Computed density of states near the Fermi level and maximum atomic spin moment for films that contain nickel

For 7 films that contain nickel, I ran vdW-DF2 calculations in SIESTA 5.4.2 and collected the density of states near the Fermi level and maximum atomic spin moment in the table below. Before these calculations, the structures had been relaxed with PBEsol.

| crystal | crystal structure | film | DOS within 0.2 eV of the Fermi level (states/eV per atom) | max. spin moment of an atom (μB) |
|---|---|---|---|---|
| Fe3Ni2(0001) | R-3m | 4.0 Å | 1.125 | 2.7 |
| Co4Ni(100) | C2/m | 7.1 Å | 1.099 | 1.8 |
| Fe2CoNi(110) | Pmmm | 4.0 Å | 1.009 | 2.8 |
| Co2Ni(0001) | CdI2 type | 6.0 Å | 1.351 | 1.7 |
| Co3Ni2Ru(11-20) | P3m1 | 7.6 Å | 1.391 | 1.9 |
| MnNi(110) | CsCl type | 8.1 Å | 0.560 | 3.8 |
| CoNiPd(11-20) | P3m1 | 7.8 Å | 1.146 | 2.0 |

Of all entries, Co3Ni2Ru(11-20) has the highest density of states near the Fermi level (1.391 states/eV per atom), while the density of states near the Fermi level of MnNi(110) is lowest (0.560 states/eV per atom). There is a tendency for the maximum atomic spin moment to be smaller where the density of states near the Fermi level is higher. An exception to this is CoNiPd(11-20) compared with Co4Ni(100). Its density of states near the Fermi level is higher (1.146 states/eV per atom against 1.099 states/eV per atom), and still its maximum atomic spin moment (2.0 μB) is larger than that of Co4Ni(100) (1.8 μB).